This memo covers 17 films with (001) faces. Their work function and mean nearest-neighbour distance come from r2SCAN calculations run in GPAW and are given in the table that follows.

```
crystal        crystal structure                    film  work function (eV)  mean nearest-neighbour distance (Å)
YC2(001)                  I4/mmm                   9.2 Å                4.27                                 1.65
MoB(001)                    Cmcm                   6.1 Å                4.23                                 2.03
TaC(001)               rock salt                   4.5 Å                3.14                                 2.14
TeS2(001)                      –  10 Å, S at the surface                6.40                                 2.54
TiCu2(001)                  Cmcm                   6.5 Å                4.49                                 2.56
HfTa2Si6(001)               C222                   6.6 Å                4.11                                 2.57
Mo(001)                      bcc                   6.3 Å                3.79                                 2.60
Ge(001)                    Pm-3m                  13.5 Å                4.49                                 2.64
In3Ru(001)              P4_2/mnm                   3.6 Å                4.20                                 2.69
Pt(001)                      fcc                   7.8 Å                5.65                                 2.75
Ti(001)                      fcc                  10.3 Å                3.99                                 2.80
Au(001)                      fcc                   6.2 Å                5.13                                 2.91
Ge2Pb(001)                     –  7 Å, Ge at the surface                4.35                                 2.96
Zr(001)                      fcc                   8.9 Å                3.97                                 3.09
In(001)                   I4/mmm                   9.1 Å                4.06                                 3.32
PbSb2(001)                     –  7 Å, Sb at the surface                4.92                                 3.41
La(001)                      fcc                   7.7 Å                2.73                                 3.53
```

Knowing the work function of a crystal in this set does not tell you much about its mean nearest-neighbour distance. With almost equal work function, 4.27 eV for YC2(001) and 4.35 eV for Ge2Pb(001), the two crystals still differ clearly in mean nearest-neighbour distance, at 1.65 Å and 2.96 Å.